# Calculated band gaps of crystals of space group R-3c that contain oxygen

We calculate the band gaps of 8 crystals of space group R-3c that contain oxygen. We use PBE and run the calculations in FLEUR MaX-R8.1. The table below shows the results. The formula fixes the mean atomic mass. The calculations do not produce it.

| crystal | band gap (eV) | mean atomic mass (u) |
|---|---|---|
| WO3 | 0.67 | 58 |
| LuYO3 | 3.12 | 62 |
| Y2O3 | 4.51 | 45 |
| YGaO3 | 3.72 | 41 |
| DyAlO3 | 0.00 | 47 |
| TeO3 | 1.20 | 44 |
| V2O3 | 0.00 | 30 |
| NdAlO3 | 0.00 | 44 |

Compare the mean atomic mass with the band gap. No clear trend links them in this set. The 3 crystals that contain yttrium have a mean band gap of 3.78 eV. The others have a mean of 0.37 eV.